### Calculated mean nearest-neighbour distance, Poisson's ratio and elastic constant C11 of crystals of space group P3m1

This table collects calculated mean nearest-neighbour distance, Poisson's ratio and elastic constant C11 for 12 crystals of space group P3m1, obtained with PBEsol as implemented in the unnamed plane-wave code.

| crystal | mean nearest-neighbour distance (Å) | Poisson's ratio | C11 (GPa) |
|---|---|---|---|
| Mg6Se5S | 2.5347 | 0.36 | 70.8 |
| Hg4Se3S | 2.6126 | 0.38 | 72.8 |
| Cd4SeS3 | 2.5346 | 0.37 | 82.6 |
| Cd4Hg2SeS5 | 2.5366 | 0.37 | 87.6 |
| MgCd5Te3Se3 | 2.6759 | 0.36 | 64.7 |
| Al3NiAg | 2.4729 | 0.26 | 207.2 |
| ZrTiVN3 | 2.1170 | 0.25 | 498.5 |
| In6SbAs5 | 2.6465 | 0.30 | 89.6 |
| Ta3WC2 | 2.1543 | 0.27 | 511.7 |
| Al3AsPN | 2.1582 | 0.32 | 137.0 |
| Ta2NbSiC4 | 1.9988 | 0.34 | 337.6 |
| GeC | 1.9748 | 0.18 | 410.4 |

Across the table, mean nearest-neighbour distance and elastic constant C11 tend to move in opposite directions: where the mean nearest-neighbour distance is larger, the elastic constant C11 is mostly lower. This does not hold for In6SbAs5 and Mg6Se5S. The mean nearest-neighbour distance of In6SbAs5 is larger (2.6465 Å against 2.5347 Å), while its elastic constant C11 is higher (89.6 GPa against 70.8 GPa).